Formation energy, density and mean nearest-neighbour distance of crystals of space group Cc that contain sulfur

Calculated values of formation energy, density and mean nearest-neighbour distance are reported here for 9 crystals of space group Cc that contain sulfur. They were obtained with UPET 0.3.1 at the PET-OMat-S+D3(BJ) level. Unlike the other columns, the mean atomic mass is obtained from the formula alone and not from the calculations.

| crystal | formation energy (eV/atom) | density (g/cm³) | mean atomic mass (u) | mean nearest-neighbour distance (Å) |
|---|---|---|---|---|
| Cd4SiS6 | -0.73 | 4.425 | 61 | 2.35 |
| Al2S3 | -1.15 | 2.382 | 30 | 2.22 |
| Ga2S3 | -0.77 | 3.669 | 47 | 2.26 |
| Hg2SeS | -0.17 | 7.671 | 128 | 2.59 |
| Cd4SnS6 | -0.59 | 4.709 | 69 | 2.48 |
| Cd4GeS6 | -0.63 | 4.632 | 65 | 2.39 |
| Cu2GeS3 | -0.39 | 4.550 | 49 | 2.24 |
| In2S3 | -0.65 | 4.291 | 65 | 2.47 |
| GaInS3 | -0.69 | 3.944 | 56 | 2.30 |

In most cases, a crystal whose mean nearest-neighbour distance is larger also has a mean atomic mass that is higher. Ga2S3 and Cu2GeS3 depart from this trend: Ga2S3 has the larger mean nearest-neighbour distance (2.26 Å against 2.24 Å), yet its mean atomic mass is lower (47 u against 49 u). Hg2SeS shows the largest mean nearest-neighbour distance of all entries, 2.59 Å. At the other end of the range lies Al2S3, with 2.22 Å. The values Al2S3 2.22 Å, Ga2S3 2.26 Å, In2S3 2.47 Å show a monotonic increase in the mean nearest-neighbour distance as the varying element descends its group.